# Films that contain zirconium: mean nearest-neighbour distance and surface energy

The table below lists the mean nearest-neighbour distance and surface energy of 11 films that contain zirconium, all calculated with PBEsol in GPAW.

```
crystal	crystal structure	film	mean nearest-neighbour distance (Å)	surface energy (J/m²)
ZrTiO4(001)	I4_1/a	5.2 Å	1.8805	1.0
ZrHfO4(010)	Pc	15.7 Å	2.0235	1.5
Zr3MoC4(010)	C2/m	6.5 Å	2.1091	3.1
ZrHf2WC4(010)	C2/m	8.0 Å	2.1434	3.3
ZrSiGe(110)	F222	6.6 Å	2.5882	2.0
ZrTa2Ga9(100)	C2/m	13.8 Å	2.6441	1.4
SrZrPI(11-20)	R3m	4.0 Å	2.7085	0.7
ZrGa3(100)	I4/mmm	9.7 Å	2.7294	1.7
ZrMoTe8(100)	P422	6.5 Å	2.8133	0.2
ZrAu2(110)	I4/mmm	10.0 Å	2.8628	1.3
ZrHf(11-20)	WC type	11.1 Å	3.0207	1.9
```

Knowing the mean nearest-neighbour distance of a crystal in this table does not allow a reliable guess at its surface energy. Among the crystals in the table, ZrHf(11-20) has the largest mean nearest-neighbour distance, at 3.0207 Å, and ZrTiO4(001) the smallest, at 1.8805 Å.